**Worked example with crystals that contain iridium: degree of spin polarisation near the Fermi level, net spin moment per atom and mean nearest-neighbour distance**

The table below lists the degree of spin polarisation near the Fermi level, net spin moment per atom and mean nearest-neighbour distance of 13 crystals that contain iridium, all calculated with PBE in VASP.

```
crystal      structure  degree of spin polarisation (%)  net moment per atom (μB)  mean nearest-neighbour distance (Å)
IrSnO4            Cmmm                             7.04                     0.088                                 2.03
Ca2LaIrO6          R-3                            91.42                     0.200                                 2.11
Ba2LaIrO6        Fm-3m                            83.85                     0.200                                 2.24
Co2NiIr         P4/mmm                            35.12                     1.010                                 2.52
Fe2Ni3Pd2Ir       Pmm2                            40.19                     1.171                                 2.54
Co2NiIr           Pmm2                            31.89                     1.115                                 2.54
Co3Ir             Cmmm                            46.80                     1.308                                 2.56
NiIr2        CdI2 type                             9.96                     0.070                                 2.60
Fe2Ni2PdIr3       Pmm2                             6.54                     0.944                                 2.61
TiAl2Ir         I4/mmm                            78.92                     0.329                                 2.68
MgMn2Ir           Ama2                            18.01                     1.879                                 2.69
FePdIr6         P4/mmm                            28.43                     0.306                                 2.69
Ag3Ir             Pnnm                             8.39                     0.134                                 2.75
```

Looking down the column, MgMn2Ir has the largest net spin moment per atom in the table (1.879 μB), while NiIr2 has the smallest (0.070 μB). Within this table, knowing the degree of spin polarisation near the Fermi level of a crystal does not help to predict its net spin moment per atom in any clear way. The 3 crystals that contain oxygen have a mean net spin moment per atom of 0.163 μB. For the others, the mean is 0.827 μB.